Calculation of band gap and electron affinity for films with (11-20) faces

The band gap and electron affinity of 9 films with (11-20) faces have been calculated with RPBE, using GPAW. The results are collected in the following table. All calculations were performed on structures previously relaxed with PBEsol.

| crystal | crystal structure | film | band gap (eV) | electron affinity (eV) |
|---|---|---|---|---|
| LiTaO3(11-20) | R3c | 5.1 Å | 3.825 | 2.31 |
| AlN(11-20) | P6_3/mmc | 6.6 Å | 2.126 | 2.64 |
| In2SbP(11-20) | R3m | 4.4 Å | 1.622 | 3.22 |
| Zn4TeS3(11-20) | P3m1 | 9.8 Å | 1.880 | 3.32 |
| CdZnS2(11-20) | P3m1 | 5.9 Å | 2.441 | 3.60 |
| Ga2Te3(11-20) | R-3m | 8.1 Å | 0.830 | 3.99 |
| ZnHgS2(11-20) | P3m1 | 7.9 Å | 1.699 | 4.13 |
| AlGa2AsP2(11-20) | P3m1 | 9.8 Å | 0.930 | 4.22 |
| SiC2(11-20) | P-3m1 | 4.4 Å | 0.187 | 4.46 |

A tendency is seen for the band gap to fall as the electron affinity rises: a larger electron affinity mostly goes with a smaller band gap. This tendency is not followed by CdZnS2(11-20) and In2SbP(11-20). Although CdZnS2(11-20) has the larger electron affinity (3.60 eV, compared with 3.22 eV for In2SbP(11-20)), its band gap of 2.441 eV is larger than the 1.622 eV of In2SbP(11-20). The largest band gap in the table is found for LiTaO3(11-20) (3.825 eV), the smallest for SiC2(11-20) (0.187 eV).